## Ionisation energy, electron affinity and minimum direct gap of films with (001) faces

For 9 films with (001) faces I calculated the ionisation energy, electron affinity and minimum direct gap with r2SCAN+D3(BJ), using VASP. The results are in the table below. The crystal structures were relaxed with PBEsol before these calculations.

```json
[
  {"crystal": "SiGeSn(001)", "crystal structure": "C2/m", "film": "16.0 Å, H-capped", "ionisation energy (eV)": 4.70, "electron affinity (eV)": 3.90, "minimum direct gap (eV)": 0.9},
  {"crystal": "CaMgSi(001)", "crystal structure": "Pnma", "film": "16.5 Å", "ionisation energy (eV)": 2.62, "electron affinity (eV)": 2.38, "minimum direct gap (eV)": 0.4},
  {"crystal": "Mg2ZnCdO4(001)", "crystal structure": "–", "film": "12 Å, Cd at the surface", "ionisation energy (eV)": 4.41, "electron affinity (eV)": 3.65, "minimum direct gap (eV)": 0.9},
  {"crystal": "RbCl(001)", "crystal structure": "rock salt", "film": "6.5 Å", "ionisation energy (eV)": 6.33, "electron affinity (eV)": 0.76, "minimum direct gap (eV)": 5.6},
  {"crystal": "SiO2(001)", "crystal structure": "P4_12_12", "film": "5.2 Å", "ionisation energy (eV)": 8.25, "electron affinity (eV)": 4.40, "minimum direct gap (eV)": 3.9},
  {"crystal": "BaSeS3(001)", "crystal structure": "P2_1/m", "film": "20.4 Å", "ionisation energy (eV)": 5.15, "electron affinity (eV)": 3.86, "minimum direct gap (eV)": 1.3},
  {"crystal": "MgZnO2(001)", "crystal structure": "–", "film": "12 Å, Zn at the surface", "ionisation energy (eV)": 5.99, "electron affinity (eV)": 4.28, "minimum direct gap (eV)": 1.7},
  {"crystal": "Ba2SnO4(001)", "crystal structure": "I4/mmm", "film": "19.9 Å", "ionisation energy (eV)": 3.91, "electron affinity (eV)": 0.83, "minimum direct gap (eV)": 3.1},
  {"crystal": "ZnBi(001)", "crystal structure": "Pbca", "film": "8.3 Å", "ionisation energy (eV)": 4.21, "electron affinity (eV)": 3.96, "minimum direct gap (eV)": 0.3}
]
```

As a rule, the higher the ionisation energy, the larger the minimum direct gap, although the trend is not strict. One exception is SiGeSn(001): its ionisation energy is higher than that of Ba2SnO4(001) (4.70 eV against 3.91 eV), yet its minimum direct gap is smaller (0.9 eV against 3.1 eV).